Using CP2K at the PBE level, we have calculated the maximum atomic spin moments of 19 crystals that contain iron. The results are collected in the table below. Structural relaxation was carried out beforehand at the PBEsol level. The mean atomic mass is not a calculated quantity but follows directly from the chemical formula.

| crystal | mean atomic mass (u) | max. spin moment of an atom (μB) |
|---|---|---|
| Fe2P (P-62m) | 47.6 | 2.297 |
| Fe6NiPt (P4/mmm) | 73.6 | 2.836 |
| FeCo6Pt (Fm-3m) | 75.6 | 2.886 |
| LiGa4Fe6 (R-3m) | 56.4 | 2.112 |
| FeH4Cl2O2 (C2/m) | 18.1 | 3.685 |
| GaFe3 (Fm-3m) | 59.3 | 2.333 |
| Ga2Fe3Mo3 (R-3m) | 74.4 | 2.105 |
| Fe3Ni2Re3 (Amm2) | 105.4 | 1.828 |
| SrFeAgO3 (P2/m) | 49.9 | 2.819 |
| KZr2FeO6 (Amm2) | 37.3 | 4.086 |
| FeCoB (Cm) | 41.9 | 2.175 |
| Fe2Sn (Cmmm) | 76.8 | 2.100 |
| VMn2FeO6 (P4/mmm) | 31.3 | 5.024 |
| AlFe2SbO6 (R3) | 35.6 | 3.870 |
| Mn3Fe5 (Im-3m) | 55.5 | 2.105 |
| HfFe2 (cubic Laves) | 96.7 | 1.920 |
| MgFeF4 (Cmmm) | 26.0 | 3.844 |
| Fe13Sn3 (Pm-3m) | 67.6 | 2.706 |
| YScFe4 (F-43m) | 59.5 | 1.819 |

On the whole, the data show an inverse tendency, with a smaller maximum atomic spin moment mostly found alongside a higher mean atomic mass. One exception is FeCo6Pt relative to Mn3Fe5. The mean atomic mass is 75.6 u for FeCo6Pt and 55.5 u for Mn3Fe5, but the maximum atomic spin moment of FeCo6Pt, 2.886 μB, is larger than the 2.105 μB of Mn3Fe5. The maximum atomic spin moment is largest for VMn2FeO6, at 5.024 μB, and smallest for YScFe4, at 1.819 μB. A mean maximum atomic spin moment of 3.897 μB is obtained for the 5 crystals that contain oxygen, as opposed to 2.362 μB for the rest of the set.